Crystals that contain silver and their calculated volume per atom and density

The table below lists the volume per atom and density of 10 crystals that contain silver, as calculated with EAM in LAMMPS.

| crystal | volume per atom (Å³) | density (g/cm³) |
|---|---|---|
| Al5Ag (P4/mmm) | 16.6 | 4.039 |
| AlCuAg (half-Heusler) | 17.5 | 6.287 |
| Al4Ag (I4/mmm) | 16.6 | 4.307 |
| AlCuAg (Imma) | 16.1 | 6.802 |
| Ti2Ag (I4/mmm) | 17.9 | 6.295 |
| Zr2Ag (Cmmm) | 21.4 | 7.508 |
| AgAu7 (Pmmm) | 16.9 | 18.246 |
| AgMo3 (Fm-3m) | 16.4 | 10.042 |
| Al2Cu2Ag (R3m) | 15.0 | 6.395 |
| Co2Ag (I4/mmm) | 13.3 | 9.374 |

The volume per atom ranges from 13.3 Å³ for Co2Ag to 21.4 Å³ for Zr2Ag. No consistent connection between the density and the volume per atom can be discerned in these data. For any crystal, the density is obtained by dividing the mean atomic mass by the volume per atom. Expressed in u and Å³, this ratio must be multiplied by 1.6605 to give g/cm³.